This table holds calculated volume per atom and density of states near the Fermi level for 7 crystals of two elements. The calculations used PBEsol as implemented in SIESTA 5.4.2.

| crystal | volume per atom (Å³) | DOS within 0.2 eV of the Fermi level (states/eV per atom) |
|---|---|---|
| SiSn (R-3m) | 27.189 | 0.233 |
| RuS2 (rutile) | 17.124 | 0.381 |
| AlAg (CsCl type) | 16.412 | 0.437 |
| AuPt3 (Cmmm) | 15.520 | 1.154 |
| Pt3N (P6_322) | 13.509 | 0.431 |
| WN (P-62m) | 10.868 | 0.843 |
| WN (WC type) | 10.138 | 0.499 |

In most cases, the density of states near the Fermi level is lower where the volume per atom is larger. AuPt3 has a larger volume per atom than WN (WC type) (15.520 Å³ against 10.138 Å³). Its density of states near the Fermi level is nevertheless higher: 1.154 states/eV per atom against 0.499 states/eV per atom. Averaged over the 3 crystals that contain nitrogen, the volume per atom is 11.505 Å³. Averaged over the others, it is 19.061 Å³.